### Crystals that contain titanium: calculated density and volume per atom

Calculated values of the density and volume per atom are presented for 9 crystals that contain titanium. The calculations were carried out with UPET at the PET-OMat-S level. The mean atomic mass listed in the table is obtained from the composition alone and not from the calculations.

```
crystal             mean atomic mass (u)  density (g/cm³)  volume per atom (Å³)
TiNiF6 (Fm-3m)                     27.57              3.1                  14.8
MgTi11Si8 (P4/m)                   38.78              4.2                  15.4
ZrTiO4 (P-4m2)                     33.85              5.2                  10.9
Ti3NbSi2Ge2 (Pmmm)                 54.74              5.8                  15.8
ZrTiC2 (P4/mmm)                    40.78              5.8                  11.7
ZrTi3CrN5 (Cm)                     35.69              5.9                  10.1
LuTi2BiO6 (P4/mmm)                 57.57              7.9                  12.1
TiCo8Mo3 (P3m1)                    67.27              9.3                  12.1
TiNbCo8W2 (P3m1)                   81.66             11.1                  12.2
```

Across the table, the density spans from 3.1 g/cm³ in TiNiF6 up to 11.1 g/cm³ in TiNbCo8W2. On the whole, the data show a positive tendency, with a higher density mostly found alongside a higher mean atomic mass. Ti3NbSi2Ge2 and ZrTi3CrN5 run counter to this tendency. The mean atomic mass of Ti3NbSi2Ge2 (54.74 u) exceeds that of ZrTi3CrN5 (35.69 u), whereas the density of Ti3NbSi2Ge2 (5.8 g/cm³) is lower than that of ZrTi3CrN5 (5.9 g/cm³).